### Calculated maximum atomic spin moments: crystals that contain chromium

Calculated maximum atomic spin moments of 17 crystals that contain chromium are given below. Method: SCAN. Program: VASP 6.6.1. The crystal structures were relaxed beforehand with r2SCAN. The mean atomic mass is not a calculated result. It follows from the formula. Some of these crystals exist only on paper. The calculations do not show whether each can be made.

```
crystal      structure  mean atomic mass (u)  max. spin moment of an atom (μB)
Hf5TiCr2N8      I4/mmm                    72                             1.061
CrGe2Se2S         Immm                    65                             3.819
Zr2HfCrN4         C2/m                    59                             2.518
Ta2NbCr3N6        P31m                    58                             2.197
CrGe2SeS2         Immm                    57                             3.786
Hf3Ti3Cr2N8       Immm                    56                             2.668
TaNb2Cr3N6        P31m                    51                             2.198
CrGe2S3           Immm                    49                             3.762
Zr4CrC2N3       I4/mmm                    48                             2.953
LaCrTeO6         P-31m                    46                             2.362
NbCrN2            P3m1                    43                             2.194
CrSbO4            Cmcm                    40                             2.809
HfTi5Cr2N8      I4/mmm                    40                             0.376
NbCrO4            Cmcm                    35                             2.818
CrAsO4            Cmcm                    32                             2.827
Ti2CrN3          P-3m1                    32                             2.623
Ti2CrSiC4         P3m1                    28                             2.117
```

For these crystals, mean atomic mass and maximum atomic spin moment are not related in any evident way.